### Electronic permittivity and band gap of crystals that contain calcium

The table gives calculated electronic permittivity and band gap for 14 crystals that contain calcium. The calculations were done in VASP at the LDA level.

\begin{tabular}{lrrr}
\hline
crystal & structure & electronic relative permittivity & band gap (eV) \\
\hline
Ca2TeS & P-6m2 & 4.76 & 1.997 \\
Ca2ScTaO6 & P4/mmm & 4.92 & 1.870 \\
Ba2CaWO6 & I4/m & 4.63 & 2.891 \\
CaTe & rock salt & 7.11 & 1.188 \\
CaZnSi2O6 & C2/c & 3.30 & 4.239 \\
Ca2ZrTiS2O4 & I4mm & 5.59 & 2.164 \\
CaMgFeH6 & F-43m & 5.57 & 1.472 \\
BaCaScTaO6 & F-43m & 4.94 & 3.070 \\
SrCaHf2O6 & Imm2 & 4.45 & 4.054 \\
BaCa2Sb2 & P-3m1 & 8.41 & 1.040 \\
CaS & rock salt & 5.39 & 1.976 \\
BaCaCl2F2 & P4mm & 3.23 & 4.762 \\
SrCaZr2O6 & Imm2 & 4.67 & 3.687 \\
Ca2MgO3 & P-3m1 & 3.75 & 3.840 \\
\hline
\end{tabular}

The highest electronic permittivity we found belongs to BaCa2Sb2, at 8.41. The lowest belongs to BaCaCl2F2, at 3.23. Most of the time, the crystals whose electronic permittivity is higher are the ones whose band gap is smaller. Ca2ZrTiS2O4 and Ca2ScTaO6 depart from this pattern. The electronic permittivity is higher for Ca2ZrTiS2O4 (5.59) than for Ca2ScTaO6 (4.92), yet the band gap of Ca2ZrTiS2O4, at 2.164 eV, is larger than the 1.870 eV found for Ca2ScTaO6. For the 8 crystals in the table that contain oxygen, the mean electronic permittivity comes to 4.53. For all the others it is 5.75. Ca2TeS (4.76) and SrCaZr2O6 (4.67) hardly differ in electronic permittivity. Their band gaps, however, are 1.997 eV and 3.687 eV.